Calculated effective hole mass, Young's modulus and longitudinal speed of sound for crystals of space group Pm-3m

Calculated quantities: effective hole mass, Young's modulus and longitudinal speed of sound. Set: 15 crystals of space group Pm-3m. Method: PBEsol. Program: VASP.

| crystal | hole mass (mₑ) | Young's modulus (GPa) | longitudinal speed of sound (km/s) |
|---|---|---|---|
| Cs4H3F | 0.568 | 21.16 | 2.499 |
| Cs4ClF3 | 1.779 | 23.37 | 2.780 |
| K4BrF3 | 1.774 | 32.33 | 4.013 |
| KLi3Br4 | 0.926 | 32.68 | 3.564 |
| Na3LiBr4 | 0.925 | 33.29 | 3.498 |
| Ba3PbTe4 | 0.402 | 44.78 | 3.127 |
| Li4Br3Cl | 1.075 | 49.00 | 4.136 |
| Na3AuO | 0.611 | 53.75 | 3.588 |
| SrPb3Te4 | 0.124 | 58.23 | 3.140 |
| Sr3PCl3 | 0.386 | 58.41 | 4.678 |
| Ba4SeS3 | 0.507 | 63.49 | 4.121 |
| Li8Se3S | 0.587 | 67.93 | 5.308 |
| Mg4Te3S | 0.314 | 88.36 | 4.800 |
| Ca4Se3O | 0.561 | 95.53 | 5.416 |
| Ca3AsN | 0.187 | 129.93 | 6.481 |

On the whole, effective hole mass decreases as Young's modulus increases. Entries with a higher Young's modulus mostly show a smaller effective hole mass. Compare Li4Br3Cl (Young's modulus 49.00 GPa, effective hole mass 1.075 mₑ) with Cs4H3F (Young's modulus 21.16 GPa, effective hole mass 0.568 mₑ). Here the crystal with the higher Young's modulus has the larger effective hole mass. Mean effective hole mass: 1.374 mₑ for the 3 crystals that contain fluorine, 0.550 mₑ for the remaining crystals. A close match in Young's modulus between K4BrF3 and KLi3Br4 (32.33 GPa, 32.68 GPa) is accompanied by a clear difference in effective hole mass (1.774 mₑ, 0.926 mₑ).